## A table of maximum zone-centre phonon frequency without LO shift, elastic constant C44 and elastic constant C33 for crystals that contain indium

We used MACE 0.3.16 with MACE-MPA-0 to calculate the maximum zone-centre phonon frequency without LO shift, elastic constant C44 and elastic constant C33 of 10 crystals that contain indium, and the table summarizes what came out.

```
crystal       structure  max. phonon at Γ, no LO shift (cm⁻¹)  C44 (GPa)  C33 (GPa)
AlInO3         P6_3/mmc                                   726     115.27      300.4
InAuO2             R-3m                                   532      27.90      249.9
Zn4AlInO7      P6_3/mmc                                   603      44.67      244.2
In2Cu2Ag2Au3       P3m1                                   150       7.22      140.1
La4InTe3         I4/mmm                                   124      10.95      125.7
InPbS2           P4/mmm                                   145      13.06      106.9
Ga2In2Sb3N          R3m                                   516      15.25       98.3
InSiPb         P6_3/mmc                                   137       6.65       67.6
In2CuBiSe2        I-4m2                                   181      21.69       54.2
InTlBi2          P4/mmm                                    77       4.79       38.7
```

The highest maximum zone-centre phonon frequency without LO shift in the table belongs to AlInO3, at 726 cm⁻¹, while InTlBi2 has the lowest, at 77 cm⁻¹. There is a general tendency for the elastic constant C44 to be higher where the maximum zone-centre phonon frequency without LO shift is higher. A counterexample is In2Cu2Ag2Au3, whose maximum zone-centre phonon frequency without LO shift (150 cm⁻¹) is higher than that of La4InTe3 (124 cm⁻¹) but whose elastic constant C44 (7.22 GPa) is lower than the value for La4InTe3 (10.95 GPa).